**Surface energy, electron affinity and minimum direct gap for a set of films that contain indium**

The table below gives the surface energy, electron affinity and minimum direct gap of 14 films that contain indium. All values were calculated with PBE in the unnamed code.

```
crystal             crystal structure    film  surface energy (J/m²)  electron affinity (eV)  minimum direct gap (eV)
In2WO6(001)                  P4_2/mnm  19.3 Å                  1.088                    3.46                     1.32
Sc2InN3(10-10)                  P-3m1   5.6 Å                  2.521                    3.47                     0.54
In5AsP4(100)                     Imm2   4.2 Å                  0.445                    3.57                     1.77
AlInP2(11-20)                     R3m   4.0 Å                  0.551                    3.66                     2.15
AlGa2In2Sb5(11-20)                R3m   4.5 Å                  0.319                    3.79                     1.33
Ga2In3As2P3(010)                   Cm   8.3 Å                  0.517                    3.93                     1.17
Al3InSb2P2(010)                    Cm   8.4 Å                  0.552                    4.06                     1.31
InAs(110)                 zinc blende   8.8 Å                  0.440                    4.12                     0.79
InTlP2(11-20)                     R3m   8.5 Å                  0.466                    4.33                     0.78
GaIn5As6(010)                      Cm  13.0 Å                  0.457                    4.33                     0.48
Ga2InAs3(100)                    Imm2   6.1 Å                  0.539                    4.52                     0.90
Al3GaInAs5(11-20)                 R3m   6.2 Å                  0.632                    4.80                     0.51
InN(10-10)                   wurtzite  12.4 Å                  1.188                    4.90                     0.24
GaInO3(001)                      C2/m  11.9 Å                  1.262                    5.97                     0.54
```

No crystal in the table exceeds the minimum direct gap of AlInP2(11-20), which is 2.15 eV, and none falls below that of InN(10-10), which is 0.24 eV. There is a tendency for the electron affinity to be smaller when the minimum direct gap is larger. Compare Al3InSb2P2(010) with Sc2InN3(10-10). The minimum direct gap of Al3InSb2P2(010) is larger (1.31 eV against 0.54 eV), while its electron affinity is larger (4.06 eV against 3.47 eV), contrary to the tendency. Averaged over the 5 crystals that contain phosphorus, the minimum direct gap is 1.44 eV. The remaining crystals give a mean of 0.74 eV.